Calculated minimum direct gaps of crystals of space group I4/mcm

The table below lists the minimum direct gaps of 6 crystals of space group I4/mcm, as calculated with HSE06 in VASP. The underlying structures are those obtained from an earlier relaxation with r2SCAN. Unlike the other columns, the mean atomic mass is determined by the formula alone and was not calculated.

| crystal | minimum direct gap (eV) | mean atomic mass (u) |
|---|---|---|
| GaInTe2 | 0.23 | 109.9 |
| AlGaSe2 | 0.70 | 63.7 |
| AlGaTe2 | 0.79 | 88.0 |
| LiGaTe2 | 0.83 | 83.0 |
| AlGaS2 | 0.89 | 40.2 |
| CaTiO3 | 3.77 | 27.2 |

Among the crystals in the table, CaTiO3 has the largest minimum direct gap, at 3.77 eV, while GaInTe2 has the smallest, at 0.23 eV. A higher mean atomic mass is usually accompanied by a smaller minimum direct gap in this table. Not every crystal fits. AlGaTe2 has a higher mean atomic mass than AlGaSe2 (88.0 u against 63.7 u), but a larger minimum direct gap (0.79 eV against 0.70 eV). No monotonic trend in the minimum direct gap appears down the group in the series AlGaS2 0.89 eV, AlGaSe2 0.70 eV, AlGaTe2 0.79 eV.